Here we compare density of states near the Fermi level, density and volume per atom for 10 crystals of space group Amm2 that contain silicon. The values come from calculations with PBE, run in GPAW 26.7.0.

<table>
<tr><th>crystal</th><th>DOS within 0.2 eV of the Fermi level (states/eV per atom)</th><th>density (g/cm³)</th><th>volume per atom (Å³)</th></tr>
<tr><td>Pd2Pt4Si3</td><td>0.23</td><td>13.485</td><td>14.7</td></tr>
<tr><td>Y2Re4SiGeC2</td><td>0.50</td><td>10.911</td><td>15.9</td></tr>
<tr><td>W2Si3Ge</td><td>0.13</td><td>10.274</td><td>14.1</td></tr>
<tr><td>NbWSi2Ge2</td><td>0.28</td><td>8.789</td><td>15.1</td></tr>
<tr><td>V2Pd4Si3</td><td>0.53</td><td>7.876</td><td>14.3</td></tr>
<tr><td>Pd4Si3Ge2</td><td>0.36</td><td>7.544</td><td>16.0</td></tr>
<tr><td>NbWSi4</td><td>0.60</td><td>7.435</td><td>14.5</td></tr>
<tr><td>ZrSiGe2</td><td>0.45</td><td>5.231</td><td>21.0</td></tr>
<tr><td>TaSi3Ge4</td><td>0.34</td><td>4.970</td><td>23.2</td></tr>
<tr><td>BaScSiGe</td><td>0.78</td><td>4.329</td><td>27.1</td></tr>
</table>

Of all the crystals here, BaScSiGe has the largest volume per atom. Its value is 27.1 Å³. The smallest volume per atom is that of W2Si3Ge, 14.1 Å³. Crystals with a larger volume per atom mostly have a lower density. The trend is not strict. Take Y2Re4SiGeC2 and V2Pd4Si3. Y2Re4SiGeC2 has the larger volume per atom, 15.9 Å³ against 14.3 Å³. But its density is higher, 10.911 g/cm³ against 7.876 g/cm³. Of the two, Y2Re4SiGeC2 has the larger volume per atom. Still, it is the denser one. Its atoms are heavier on average: 104.74 u against 67.98 u for V2Pd4Si3. Density is mean atomic mass over volume per atom, so this explains it. Another case goes against the trend. Compare Pd2Pt4Si3 with W2Si3Ge. For volume per atom, Pd2Pt4Si3 leads with 14.7 Å³, while W2Si3Ge has 14.1 Å³. For density, the order does not follow: Pd2Pt4Si3 has 13.485 g/cm³, W2Si3Ge has 10.274 g/cm³, so the value for Pd2Pt4Si3 is higher. Why is Pd2Pt4Si3 denser than W2Si3Ge? Its atoms take up more room, but they are heavier. The mean atomic mass is 119.71 u for Pd2Pt4Si3 and 87.43 u for W2Si3Ge. Since density is mass over volume per atom, the heavier atoms decide it. The 7 crystals that contain germanium have a mean volume per atom of 18.9 Å³. The others average 14.5 Å³. Compare Pd2Pt4Si3 with NbWSi4. Their volume per atom values, 14.7 Å³ and 14.5 Å³, nearly match. Their density values, 13.485 g/cm³ and 7.435 g/cm³, clearly do not. Volumes from PBE are usually slightly larger than measured ones. So the densities come out slightly too low.